### Crystals of two elements: Young's modulus and linear thermal expansion coefficient at 300 K from calculations

What you see in the table are the Young's modulus and linear thermal expansion coefficient at 300 K of 16 crystals of two elements, calculated with PET-OMAD-S using UPET.

| crystal | structure | Young's modulus (GPa) | linear thermal expansion at 300 K (×10⁻⁶/K) |
|---|---|---|---|
| TaN | WC type | 494.09 | 5.4 |
| OsS2 | Pa-3 | 311.71 | 6.3 |
| HfOs | CsCl type | 278.23 | 6.4 |
| Be5Co | F-43m | 275.49 | 11.5 |
| BAs | wurtzite | 253.80 | 1.1 |
| HfBe | CsCl type | 191.18 | 6.9 |
| Ti3Ga | P6_3/mmc | 150.91 | 0.9 |
| Ta3Au | Fm-3m | 122.64 | 8.6 |
| Si5Ge | I-4m2 | 122.51 | 2.5 |
| SiGe | R-3m | 113.60 | 4.4 |
| Al2Se3 | R-3c | 102.71 | 10.5 |
| Nb3Mo | Fm-3m | 102.65 | 7.0 |
| Zr3Sn | Pm-3n | 87.67 | 11.2 |
| SiO2 | P3_221 | 87.54 | 5.6 |
| CdAu | Pmma | 67.06 | 20.5 |
| CdO | P4_2/mnm | 43.81 | 0.2 |

Of all the crystals here, CdAu has the largest linear thermal expansion coefficient at 300 K, at 20.5 ×10⁻⁶/K, and CdO has the smallest, at 0.2 ×10⁻⁶/K. Sorting by Young's modulus tells you little about the linear thermal expansion coefficient at 300 K. The two don't follow each other in any obvious way in this set.